The maximum zone-centre phonon frequency without LO shift and elastic constant C11 of crystals of space group P4/mmm that contain aluminium

Using SevenNet and SevenNet-0, we calculated the maximum zone-centre phonon frequency without LO shift and elastic constant C11 for 11 crystals of space group P4/mmm that contain aluminium, and the table shows the results.

| crystal | max. phonon at Γ, no LO shift (cm⁻¹) | C11 (GPa) |
|---|---|---|
| TiAl | 256.1 | 134.4 |
| LaTiAl2O6 | 952.3 | 341.6 |
| BaHfAl2O6 | 945.0 | 304.0 |
| TaAl5CuMo | 314.7 | 150.7 |
| TiAl2Cu | 322.9 | 157.9 |
| La3Al2FeO9 | 686.3 | 307.2 |
| BaZrAl2O6 | 882.6 | 303.7 |
| Al2CoPt | 347.1 | 180.8 |
| Mn3Al6CoCu2 | 358.7 | 203.6 |
| BaTiAl2O6 | 936.8 | 262.1 |
| YAlN2 | 589.9 | 319.7 |

Here elastic constant C11 and maximum zone-centre phonon frequency without LO shift go hand in hand. Where the elastic constant C11 is higher, the maximum zone-centre phonon frequency without LO shift is usually higher too. The trend does not hold for YAlN2 and BaTiAl2O6. With 319.7 GPa against 262.1 GPa, YAlN2 is the one whose elastic constant C11 is higher, but its maximum zone-centre phonon frequency without LO shift is lower (589.9 cm⁻¹ against 936.8 cm⁻¹).

Of all the crystals here, LaTiAl2O6 has the highest maximum zone-centre phonon frequency without LO shift (952.3 cm⁻¹) and TiAl the lowest (256.1 cm⁻¹). The 5 crystals that contain oxygen have a mean maximum zone-centre phonon frequency without LO shift of 880.6 cm⁻¹, compared with 364.9 cm⁻¹ for the rest. Moving one element down its group gives BaTiAl2O6 936.8 cm⁻¹, BaZrAl2O6 882.6 cm⁻¹, BaHfAl2O6 945.0 cm⁻¹. The maximum zone-centre phonon frequency without LO shift neither rises nor falls all the way. Keep in mind that some of these crystals exist only on paper, and calculations like these cannot show whether all of them can be made.